Results for crystals that contain sulfur: minimum direct gap, effective hole mass and effective electron mass

For 9 crystals that contain sulfur I calculated the minimum direct gap, effective hole mass and effective electron mass with SCAN, using VASP 6.6.1. The results are in the table. The structures were not relaxed in these runs, as that had already been done with PBE. The mean atomic mass was derived from the formula rather than from the runs.

| crystal | structure | minimum direct gap (eV) | mean atomic mass (u) | hole mass (mₑ) | electron mass (mₑ) |
|---|---|---|---|---|---|
| Hf4SN4O | Cm | 3.532 | 81.80 | 2.815 | 1.121 |
| HfTiS4 | Pc | 0.824 | 59.10 | 0.452 | 0.921 |
| Zr4SN4O | Cm | 2.381 | 46.90 | 0.783 | 0.683 |
| ZrHfS4 | Pc | 1.343 | 66.33 | 0.523 | 0.666 |
| HfSnS4 | Pc | 0.885 | 70.91 | 0.597 | 0.539 |
| ZnPbS2 | P3m1 | 1.813 | 84.17 | 0.607 | 0.456 |
| Bi2S3 | Pnma | 1.535 | 102.83 | 1.340 | 0.337 |
| Li2ZnSnS4 | Pmn2_1 | 2.200 | 40.78 | 0.794 | 0.311 |
| AlAgSeS | Cc | 1.911 | 61.47 | 0.597 | 0.191 |

In terms of effective electron mass, Hf4SN4O was at the top with 1.121 mₑ and AlAgSeS at the bottom with 0.191 mₑ. In this table the effective hole mass and the effective electron mass showed no clear relation.